### A table of outward shift of the neighbours, defect formation energy and maximum shift of a host atom for point defects in crystals that contain phosphorus

Collected here are the outward shift of the neighbours, defect formation energy and maximum shift of a host atom of 7 point defects in crystals that contain phosphorus, as obtained from PBEsol calculations in VASP.

| crystal | crystal structure | defect | mean outward shift of neighbours (Å) | defect formation energy (eV) | max. shift of a host atom (Å) |
|---|---|---|---|---|---|
| Al5As3P2 | Cm | Al vacancy (site 2 of 5), cell of 29 atoms | −0.19 | 4.38 | 0.3 |
| GaAlP2 | R3m | P vacancy (next to 1 Al and 3 Ga), cell of 31 atoms | −0.14 | 3.28 | 0.3 |
| Ga3SbAsP | P3m1 | As vacancy, cell of 23 atoms | −0.50 | 2.44 | 1.7 |
| B3P2N | Imm2 | B-on-P antisite, cell of 30 atoms | −0.14 | 2.26 | 0.2 |
| B6PN5 | R3 | B-on-P antisite, cell of 48 atoms | −0.10 | 2.11 | 0.1 |
| In4AsP3 | R-3m | P-on-In antisite (next to 6 P), cell of 32 atoms | −0.12 | 0.51 | 0.4 |
| AlGa5As4P2 | Pm | P-on-As antisite (site 3 of 4), cell of 24 atoms | −0.06 | −0.20 | 0.1 |

In most cases, a crystal with a higher defect formation energy has a smaller outward shift of the neighbours. Compared with the As vacancy in Ga3SbAsP, the Al vacancy in Al5As3P2 has the higher defect formation energy (4.38 eV against 2.44 eV). Even so, its outward shift of the neighbours is larger: −0.19 Å against −0.50 Å. The defect formation energy spans from −0.20 eV for the P-on-As antisite in AlGa5As4P2 up to 4.38 eV for the Al vacancy in Al5As3P2. Only neutral defects are treated. For their energies, atoms are exchanged with the pure elements.